## Films that contain tungsten: work function and density of states near the Fermi level

Quantum ESPRESSO 7.5 calculations with PBE gave the work function and density of states near the Fermi level of the 11 films that contain tungsten tabulated below.

```
crystal,crystal structure,film,work function (eV),DOS within 0.2 eV of the Fermi level (states/eV per atom)
Nb2W5Mo3(100),–,"8 Å, Nb at the surface",3.930,1.13
Ni2WMo2(100),C2/m,4.0 Å,4.760,1.12
WPb2(0001),P6_222,12.7 Å,4.111,0.82
TiWO4(010),Cmmm,6.9 Å,5.097,0.79
VWMoSi2Ge(100),–,"8 Å, V at the surface",3.991,0.78
TaWSi4(100),Cmmm,6.9 Å,4.248,0.72
TaWMo(010),–,"14 Å, Mo at the surface",4.580,0.65
WMoC(001),P2_1/c,9.1 Å,4.283,0.64
Al4W(110),I4/m,13.9 Å,4.006,0.58
WMoSi4(010),Pmmn,7.9 Å,4.477,0.53
WSi2(110),I4/mmm,9.1 Å,4.331,0.50
```

- Of these crystals, Nb2W5Mo3(100) has the highest density of states near the Fermi level, at 1.13 states/eV per atom, and WSi2(110) the lowest density of states near the Fermi level, at 0.50 states/eV per atom.
- In this table, the work function does not follow the density of states near the Fermi level in any clear way.
- The density of states near the Fermi level averages 0.63 states/eV per atom among the 4 crystals that contain silicon and 0.82 states/eV per atom among the others.
- Similar density of states near the Fermi level does not imply similar work function: TiWO4(010) and VWMoSi2Ge(100) have 0.79 states/eV per atom and 0.78 states/eV per atom but 5.097 eV and 3.991 eV.